**Crystals that contain lead: mean nearest-neighbour distance, elastic constant C13 and formation energy**

This table gives the mean nearest-neighbour distance, elastic constant C13 and formation energy of 20 crystals that contain lead. The figures were calculated, using SevenNet-l3i5 within SevenNet.

```
crystal     structure  mean nearest-neighbour distance (Å)  C13 (GPa)  formation energy (eV/atom)
HfAl2PbO6       P-3m1                                 1.94      127.0                      -2.543
Zn2GePbO6          R3                                 1.98      103.2                      -1.254
TiSiPb2O6      P4/mmm                                 2.04      143.5                      -2.068
Ti2SnPb3O9       P4mm                                 2.04       47.9                      -2.006
MgPbSb4O12      P-31m                                 2.06       51.9                      -1.570
PbGeO3            R3c                                 2.08       55.2                      -1.307
Zr2HfPb3O9       P3m1                                 2.13       71.5                      -2.481
MgCdPb2N4         I-4                                 2.16       88.6                       0.370
Ba2RuPbO6      P4/mmm                                 2.22       52.6                      -1.669
HgPbO3            R32                                 2.24       74.5                      -0.572
TiPbSeO2       P4/mmm                                 2.29       34.5                      -1.602
Si11Pb           P3m1                                 2.41       46.5                       0.137
SnPbTeO2         I4mm                                 2.43       17.3                      -0.919
Zn3Sn2PbP6      P-4m2                                 2.45       46.4                      -0.140
Si3Pb4C          P3m1                                 2.51       34.0                       0.784
GaPd5Pb           R3m                                 2.63       97.9                      -0.324
Ge4Sn5Pb          R3m                                 2.69       36.4                       0.069
CdFeIrPb         P4mm                                 2.79      118.7                       0.477
HgSnPb4S6       P-3m1                                 2.93       45.1                      -0.424
GePbSeS        P4/mmm                                 2.93       11.1                      -0.285
```

The highest formation energy in the table belongs to Si3Pb4C, at 0.784 eV/atom, and the lowest to HfAl2PbO6, at -2.543 eV/atom. There is a tendency, rather than a strict rule, for a larger mean nearest-neighbour distance to accompany a higher formation energy. The trend does not hold for HgSnPb4S6 and MgCdPb2N4. Although the mean nearest-neighbour distance of HgSnPb4S6 is larger (2.93 Å against 2.16 Å), its formation energy of -0.424 eV/atom is lower than the 0.370 eV/atom of MgCdPb2N4. Another counter-example is given by Zr2HfPb3O9 and Zn2GePbO6. Although Zr2HfPb3O9 has a larger mean nearest-neighbour distance (2.13 Å, against 1.98 Å for Zn2GePbO6), its formation energy of -2.481 eV/atom is lower than the -1.254 eV/atom found for Zn2GePbO6. If we separate out the 11 crystals that contain oxygen, their mean formation energy comes to -1.636 eV/atom, compared with 0.074 eV/atom for the rest.